### Table of volume per atom and minimum direct gap for crystals that contain zirconium

VASP was used with PBE+D3(BJ) to calculate volume per atom and minimum direct gap. The calculations cover 16 crystals that contain zirconium. The table below gives the results. The chemical formula alone gives the mean atomic mass. It is listed for reference, not as a calculated result.

```
crystal,structure,volume per atom (Å³),minimum direct gap (eV),mean atomic mass (u)
ZrHf4Se10,C2/m,24.23,0.677,106.3
ZrHfSe3S,Pm,23.71,0.495,89.8
ZrHfSe2S2,Pm,23.13,0.621,82.0
ZrSn4Se2S8,P3m1,22.98,1.016,65.4
ZrPtSe4,P2/c,22.52,0.426,100.4
ZrSn4S10,P-3m1,22.36,1.431,59.1
Zr4SeS7,P3m1,22.11,0.994,55.7
Zr2HfSnS8,Cm,22.07,0.811,61.3
ZrHfSeS5,Pm,20.60,0.955,63.6
ZrPbBr2O2,P4mm,20.43,2.154,81.7
ZrHfS6,Pm,20.04,1.137,57.8
ZrPtS4,P2/c,20.03,0.937,69.1
ZrSO,P-4m2,19.17,1.502,46.4
Zr2TiSnN4Cl4,Fmm2,18.92,1.340,45.6
ZrHfO4,P-3m1,14.01,4.425,55.6
ZrHfGe2O8,Pmm2,10.68,1.082,45.2
```

In this table, a higher mean atomic mass tends to go with a larger volume per atom. The tendency has exceptions. ZrPtS4 and Zr4SeS7 are an example of an exception. Although the mean atomic mass of ZrPtS4 is higher, at 69.1 u against 55.7 u, its volume per atom is smaller, at 20.03 Å³ against 22.11 Å³. The comparison of ZrPbBr2O2 with ZrSn4S10 gives another exception. ZrPbBr2O2 reaches the higher mean atomic mass of the two, with 81.7 u for ZrPbBr2O2 and 59.1 u for ZrSn4S10. For volume per atom, the value of ZrPbBr2O2 is smaller, with 20.43 Å³ for ZrPbBr2O2 and 22.36 Å³ for ZrSn4S10.